## Ionisation energy and electron affinity for single layers

The data cover 12 single layers. Their ionisation energy and electron affinity were computed in VASP at the TPSS level.

```
crystal,ionisation energy (eV),electron affinity (eV)
Sn3Se2S4,6.6,5.2
NiI2,5.4,4.8
Sn3Te2S4,6.0,5.2
TiO2,8.4,5.6
PbBi2Te4,5.5,4.4
TiS2,5.8,5.7
AuBr,5.4,3.3
AlBN2,5.3,1.8
BN,5.8,1.0
Al3BN4,5.4,2.2
CuF2,7.7,6.7
AlN,5.3,2.2
```

In most cases, the crystal with the higher ionisation energy also has the larger electron affinity. Some pairs break this pattern. BN and NiI2 form an exception. The ionisation energy of BN is 5.8 eV, against 5.4 eV for NiI2. The electron affinity of BN is 1.0 eV, which is smaller than the 4.8 eV of NiI2. NiI2 and AlBN2 have nearly the same ionisation energy, at 5.4 eV and 5.3 eV. Their values of the electron affinity differ clearly, at 4.8 eV and 1.8 eV.